**Calculated mean nearest-neighbour distance, work function and surface energy for films with (110) faces**

Here are the mean nearest-neighbour distance, work function and surface energy for 12 films with (110) faces. All values were calculated with PBEsol, using Quantum ESPRESSO.

```
crystal	crystal structure	film	mean nearest-neighbour distance (Å)	work function (eV)	surface energy (J/m²)
BaMnAu2(110)	P4/mmm	4.9 Å	2.81	2.728	0.50
PdPb4(110)	Ccce	8.8 Å	2.78	3.900	0.57
NiO2(110)	I4/m	6.7 Å	1.84	7.397	0.81
Al3Cu(110)	P4/mmm	7.9 Å	2.59	4.467	1.30
HfTiNbC3(110)	I4mm	6.7 Å	2.15	3.825	1.73
Ti2AuPt(110)	P4/mmm	4.0 Å	2.63	4.173	1.99
Ti(110)	fcc	5.7 Å	2.70	3.422	2.11
BP(110)	zinc blende	4.8 Å	1.92	5.860	2.22
Al2CoRu(110)	P4/mmm	8.2 Å	2.46	4.860	2.49
FePt(110)	P4/mmm	5.7 Å	2.63	5.105	2.56
TaNbRu2(110)	P4/mmm	6.4 Å	2.64	4.635	2.67
TaMn2Al(110)	Heusler	6.3 Å	2.54	4.826	2.72
```

The mean nearest-neighbour distance ranges from 1.84 Å for NiO2(110) to 2.81 Å for BaMnAu2(110). The mean nearest-neighbour distance and the work function mostly move in opposite directions here: when the mean nearest-neighbour distance is larger, the work function tends to be smaller. Compare FePt(110) and HfTiNbC3(110): the mean nearest-neighbour distance is larger for FePt(110) (2.63 Å, against 2.15 Å), but the work function is larger (5.105 eV, against 3.825 eV).